### Band gap and electronic permittivity of crystals of space group P6_3mc

All values in the table are calculated. They cover the band gap and electronic permittivity of 6 crystals of space group P6_3mc and come from AM05 runs in VASP. All structures were relaxed with PBEsol before these calculations.

```
crystal  band gap (eV)  electronic relative permittivity
ScAl2N3           3.20                              5.52
SiC               2.12                              7.19
MgS               3.47                              4.04
Al2InN3           1.33                              5.57
Al2BN3            4.26                              4.80
Al2GaN3           3.24                              4.90
```

In most cases a crystal with a larger band gap has a lower electronic permittivity. Compare SiC and Al2InN3: 2.12 eV against 1.33 eV for the band gap, but 7.19 against 5.57 for the electronic permittivity, so the electronic permittivity of SiC is higher despite its larger band gap. Of these crystals, Al2BN3 has the largest band gap, at 4.26 eV, whilst Al2InN3 has the smallest band gap, at 1.33 eV.

With AM05, band gaps are typically smaller than those measured.